Density, formation energy and volume per atom of crystals of space group P6_3/mmc that contain nickel, a worked exercise

The density, formation energy and volume per atom of 13 crystals of space group P6_3/mmc that contain nickel appear in the table that follows. They come from calculations with PBEsol, carried out in VASP. The mean atomic mass listed here is fixed by the formula and is not part of the computed data.

| crystal | density (g/cm³) | formation energy (eV/atom) | volume per atom (Å³) | mean atomic mass (u) |
|---|---|---|---|---|
| Ni2AuSn3 | 10.105 | -0.2926 | 18.36 | 111.7 |
| CeNiSn | 8.335 | -0.5279 | 21.09 | 105.8 |
| HfNi2Sb | 11.349 | -0.5840 | 15.28 | 104.4 |
| TaNi3 | 12.479 | -0.3654 | 11.88 | 89.3 |
| ZrNi2Sb | 8.838 | -0.6217 | 15.52 | 82.6 |
| LaZnNi2 | 8.487 | -0.3463 | 15.73 | 80.4 |
| TiNi2Sb | 8.326 | -0.4702 | 14.31 | 71.8 |
| Ni2Mo | 9.997 | -0.0250 | 11.81 | 71.1 |
| TiNi3 | 8.270 | -0.5138 | 11.24 | 56.0 |
| Ti3Ni | 5.749 | -0.0899 | 14.61 | 50.6 |
| Ni2Si | 7.577 | -0.5853 | 10.63 | 48.5 |
| LiNi2Si | 5.326 | -0.3513 | 11.88 | 38.1 |
| NaNiO2 | 4.060 | -0.8746 | 11.62 | 28.4 |

The mean atomic mass and the volume per atom broadly rise together: the crystals with a higher mean atomic mass are, for the most part, those with a larger volume per atom. This does not hold for every pair. Although the mean atomic mass of TiNi3 (56.0 u) is higher than that of LiNi2Si (38.1 u), the volume per atom of TiNi3 is smaller: 11.24 Å³ against 11.88 Å³.

Comparing TaNi3 with Ti3Ni gives another exception. Although TaNi3 has the higher mean atomic mass, at 89.3 u against 50.6 u, its volume per atom of 11.88 Å³ is smaller than the 14.61 Å³ found for Ti3Ni. With mean atomic masses of 105.8 u and 104.4 u, CeNiSn and HfNi2Sb are close in mean atomic mass. Their volumes per atom, however, are 21.09 Å³ and 15.28 Å³ respectively. Going down the group, the volume per atom does not change monotonically: TiNi2Sb 14.31 Å³, ZrNi2Sb 15.52 Å³, HfNi2Sb 15.28 Å³.